## Computed volumes per atom of crystals of space group I4_1/amd

We calculated the volumes per atom of 8 crystals of space group I4_1/amd with PBE+D3(BJ) in VASP, and the table collects the results. Only the mean atomic mass is taken from the formula. The other values are calculated.

\begin{tabular}{lrr}
\hline
crystal & volume per atom (Å³) & mean atomic mass (u) \\
\hline
NaI & 34.9 & 74.95 \\
As2Se & 21.1 & 76.27 \\
Sr & 51.8 & 87.62 \\
Cs & 125.2 & 132.91 \\
Sn & 27.2 & 118.71 \\
HfSiO4 & 10.8 & 45.10 \\
Ge & 18.6 & 72.63 \\
Si & 14.7 & 28.09 \\
\hline
\end{tabular}

The volume per atom and the mean atomic mass tend to rise together: a larger volume per atom usually means a higher mean atomic mass. For NaI and As2Se, the volume per atom is 34.9 Å³ and 21.1 Å³, and the mean atomic mass is 74.95 u and 76.27 u. Here the crystal with the larger volume per atom has the lower mean atomic mass, against the tendency. Cs has the largest volume per atom in the table, 125.2 Å³, and HfSiO4 the smallest, 10.8 Å³.